The following table gives band gap and formation energy for 10 crystals of space group Pc that contain oxygen. The values were obtained from PBEsol calculations performed with GPAW.

```
crystal	band gap (eV)	formation energy (eV/atom)
Al3InO6	3.5	-2.61
ScTaO4	2.9	-3.24
KH2Cl3O	2.9	-1.08
TaAsO4	2.6	-2.13
KH2BrCl2O	2.5	-1.12
HfWN2O2	0.9	-1.82
Pt2GeCO2	0.6	-0.41
HfNbO4	0.0	-3.05
TiVO4	0.0	-2.71
HfMoO4	0.0	-2.61
```

Separating the table into the 3 crystals that contain hafnium and the rest gives mean values of band gap of 0.3 eV and 2.1 eV, respectively. Within this set, the band gap shows no consistent dependence on the formation energy.